Listed below are the formation energy, band gap and volume per atom of 12 crystals that contain zirconium, as calculated using r2SCAN and the unnamed code.

```
crystal        structure  formation energy (eV/atom)  band gap (eV)  volume per atom (Å³)
CaZr2PbO6         P4/mmm                     -3.0325           3.36                14.132
Zr3TiRe8            P3m1                     -0.3713           0.00                17.065
ZrTeO              P2_13                     -2.1820           1.50                18.709
Zr4GeO10            Immm                     -3.1178           1.76                10.619
ZrHfTiN3            Imm2                     -1.8936           0.00                11.141
Zr2S3O            Pmc2_1                     -2.1224           0.18                16.038
ZrTaNbN3            P3m1                     -1.3559           0.00                11.100
LuScZr2O7           Imma                     -3.6283           2.57                12.429
ZrZnN2              P3m1                     -1.1249           2.48                12.279
ZrTa2C3           I4/mmm                     -0.8452           0.00                11.679
Zr3HfSi4Se2S2       I4mm                     -1.2517           0.00                18.032
Zr2HfTiO8           Cmm2                     -3.5919           3.01                12.150
```

The 6 crystals that contain oxygen have a mean band gap of 2.06 eV, compared with 0.41 eV for the remainder. As a rule, though not without exceptions, crystals whose band gap is larger have a lower formation energy. Not all crystals follow this pattern. The band gap is larger for ZrZnN2 (2.48 eV) than for ZrHfTiN3 (0.00 eV), whereas the formation energy of ZrZnN2 (-1.1249 eV/atom) is higher than that of ZrHfTiN3 (-1.8936 eV/atom).